Crystals of two elements: volume per atom, density and minimum direct gap

Listed are 15 crystals of two elements with their volume per atom, density and minimum direct gap, as calculated with rSCAN in VASP. The mean atomic mass follows directly from the composition and is not a result of the calculations.

| crystal | volume per atom (Å³) | mean atomic mass (u) | density (g/cm³) | minimum direct gap (eV) |
|---|---|---|---|---|
| SiGe (P-3m1) | 21.415 | 50 | 3.905 | 0.405 |
| CdTe2 (Pa-3) | 31.534 | 123 | 6.453 | 0.905 |
| TiO2 (P3_121) | 19.717 | 27 | 2.242 | 3.950 |
| SiSn (wurtzite) | 27.338 | 73 | 4.458 | 0.428 |
| GaN (wurtzite) | 11.390 | 42 | 6.103 | 2.356 |
| PtP2 (Pa-3) | 15.628 | 86 | 9.104 | 1.718 |
| SiC (Iba2) | 9.992 | 20 | 3.332 | 2.165 |
| ScN (rock salt) | 11.419 | 29 | 4.287 | 1.282 |
| Mg2Si (antifluorite) | 21.050 | 26 | 2.017 | 2.464 |
| Hf3N4 (Fd-3m) | 13.051 | 84 | 10.751 | 1.482 |
| Sc2O3 (P-3m1) | 11.013 | 28 | 4.159 | 4.405 |
| MgO (zinc blende) | 11.767 | 20 | 2.844 | 4.356 |
| ZnTe (wurtzite) | 28.585 | 96 | 5.605 | 1.794 |
| CdSe2 (Pa-3) | 24.895 | 90 | 6.011 | 1.183 |
| PbSe (rock salt) | 29.282 | 143 | 8.114 | 0.630 |

Crystals with a larger volume per atom generally have a higher mean atomic mass. Mg2Si departs from this: its volume per atom is larger than that of GaN (21.050 Å³ against 11.390 Å³), yet its mean atomic mass is lower (26 u against 42 u). Crystals that contain nitrogen, 3 in number, average a volume per atom of 11.953 Å³, the others 21.018 Å³.